**Computed electron affinity, band gap and ionisation energy for a set of films that contain silicon**

The following values of electron affinity, band gap and ionisation energy for 7 films that contain silicon are calculated, not measured. The calculations used PBEsol as implemented in GPAW 26.7.0.

| crystal | crystal structure | film | electron affinity (eV) | band gap (eV) | ionisation energy (eV) |
|---|---|---|---|---|---|
| Si2Ge2F(010) | – | 13 Å, H-capped, F at the surface | 6.42 | 0.24 | 6.7 |
| SiGe3(11-20) | R3m | 4.0 Å, H-capped | 2.93 | 2.00 | 4.9 |
| ZnSiBiAs(11-20) | R3m | 8.3 Å | 4.43 | 0.21 | 4.6 |
| SiGe2H(001) | – | 10 Å, H-capped, H at the surface | 3.68 | 0.88 | 4.6 |
| SiGe2(001) | C2/c | 9.7 Å, H-capped | 3.68 | 0.88 | 4.6 |
| SiGe(110) | zinc blende | 11.7 Å, H-capped | 3.57 | 0.88 | 4.5 |
| Si3Sn(010) | Fmm2 | 19.2 Å, H-capped | 3.95 | 0.33 | 4.3 |

The electron affinity and the band gap tend to move in opposite directions across the table. Si2Ge2F(010) does not follow this pattern: its band gap is larger than that of ZnSiBiAs(11-20) (0.24 eV against 0.21 eV), yet its electron affinity is larger (6.42 eV against 4.43 eV).